A look at density of states near the Fermi level, substitution energy and change in volume per atom in iron-doped crystals

Here 13 iron-doped crystals are set side by side by their density of states near the Fermi level, substitution energy and change in volume per atom. Every value was computed with PBEsol using VASP 6.6.1.

| crystal | crystal structure | defect | DOS within 0.4 eV of the Fermi level (states/eV per atom) | substitution energy (eV) | change in volume (%) |
|---|---|---|---|---|---|
| Re2C | P6_3/mmc | Fe-doped, cell of 24 atoms | 0.302 | 0.80 | -1.30 |
| LaNi2Ge2 | I4/mmm | Fe-doped, cell of 25 atoms | 0.761 | 0.63 | 0.18 |
| Sc3AlN | Pm-3m | Fe-doped, cell of 35 atoms | 0.550 | 2.32 | -0.16 |
| TiAl4Cu | Cmmm | Fe-doped, cell of 24 atoms | 0.502 | -0.80 | -1.23 |
| IrO2 | P4_2/mnm | Fe-doped, cell of 24 atoms | 0.492 | -1.32 | -2.17 |
| MgAl2Cu | Cmcm | Fe-doped, cell of 32 atoms | 0.362 | 0.34 | -0.39 |
| TaNbAl6 | C2/m | Fe-doped, cell of 24 atoms | 0.333 | 1.21 | -0.49 |
| AlCu | P4/mmm | Fe-doped, +1.5% biaxial strain in the (001) plane, cell of 32 atoms | 0.274 | -1.15 | -1.85 |
| Al5Ni2 | P6_3/mmc | Fe-doped, cell of 28 atoms | 0.352 | 0.19 | -0.22 |
| ScNi2 | cubic Laves | Fe-doped, cell of 24 atoms | 0.831 | 0.61 | 0.28 |
| AlRu | CsCl type | Fe-doped, cell of 32 atoms | 0.721 | 0.44 | -0.34 |
| Pt2Si | I4/mmm | Fe-doped, cell of 24 atoms | 0.281 | 0.60 | -1.87 |
| Hf2Mo2C3 | R3m | Fe-doped, cell of 28 atoms | 0.420 | 0.55 | -1.30 |

- Broadly speaking, a higher density of states near the Fermi level goes hand in hand with a larger change in volume per atom in this table.
- The trend does not always hold. Fe-doped TiAl4Cu has a higher density of states near the Fermi level than Fe-doped Al5Ni2 (0.502 states/eV per atom against 0.352 states/eV per atom), yet its change in volume per atom is smaller: -1.23 % compared with -0.22 %.
- Also at odds with the trend are Fe-doped IrO2 and Fe-doped TaNbAl6. The density of states near the Fermi level of Fe-doped IrO2 is higher (0.492 states/eV per atom against 0.333 states/eV per atom for Fe-doped TaNbAl6), and yet Fe-doped TaNbAl6 shows a change in volume per atom of -0.49 % while that of Fe-doped IrO2 is -2.17 %, so it is Fe-doped IrO2 whose change in volume per atom is smaller.
- Taken as a group, the 3 crystals that contain nickel reach an average change in volume per atom of 0.08 %, whereas the rest average -1.11 %.
- The largest change in volume per atom in the table belongs to Fe-doped ScNi2, at 0.28 %, while Fe-doped IrO2 sits at the other end with -2.17 %.